**Calculated elastic constant C33 and minimum optical phonon frequency of crystals that contain germanium**

The table below lists the elastic constant C33 and minimum optical phonon frequency of 11 crystals that contain germanium. All values were calculated with PET-MAD-S 1.6 in UPET.

| crystal | C33 (GPa) | min. optical phonon at Γ (cm⁻¹) |
|---|---|---|
| GeSn5C2 (R3m) | 109 | 13.67 |
| Ge4SnPb3 (P3m1) | 87 | 16.47 |
| Ge5Pb3 (R3m) | 68 | 20.84 |
| Li6WGeS8 (P-42m) | 25 | 25.18 |
| NbSi2Ge2C (P3m1) | 244 | 29.77 |
| Si3Ge2Sn3C4 (P3m1) | 175 | 31.36 |
| HfSiGe2 (R3m) | 137 | 32.71 |
| Ge3SnSe8 (P-4) | 38 | 41.91 |
| GeSnP2 (I-42d) | 47 | 43.11 |
| Si5GeC4 (R3m) | 103 | 47.13 |
| Li2GeN2 (I4/mmm) | 158 | 187.06 |

In this table the minimum optical phonon frequency and the elastic constant C33 show no clear relation to each other. The minimum optical phonon frequency spans a range from 13.67 cm⁻¹ for GeSn5C2 up to 187.06 cm⁻¹ for Li2GeN2, which mark the lowest and highest values in the set.

Not every crystal here has been made, and these calculations cannot tell which ones can be. Some exist only on paper.